Using PBEsol in GPAW 26.7.0, band gaps were calculated for 6 crystals of space group Imma that contain cadmium, and the table gives the results. The mean atomic mass is not a result of the calculations but follows directly from the formula.

| crystal | band gap (eV) | mean atomic mass (u) |
|---|---|---|
| CdTiO3 | 1.983 | 41.7 |
| ZnCdSiO4 | 1.092 | 38.6 |
| ZnCdGeO4 | 0.718 | 44.9 |
| CaCd2 | 0.000 | 88.3 |
| Ti2CdSi | 0.000 | 59.1 |
| CdCuAg | 0.000 | 94.6 |

The 3 crystals that contain oxygen have a mean band gap of 1.264 eV, the others one of 0.000 eV. The band gap and the mean atomic mass tend to move in opposite directions: a crystal whose band gap is larger usually has a lower mean atomic mass. Compare CdTiO3 with ZnCdSiO4: CdTiO3 has the larger band gap, 1.983 eV against 1.092 eV, and still its mean atomic mass (41.7 u) is higher than that of ZnCdSiO4 (38.6 u). Measured band gaps are usually larger than those calculated with PBEsol.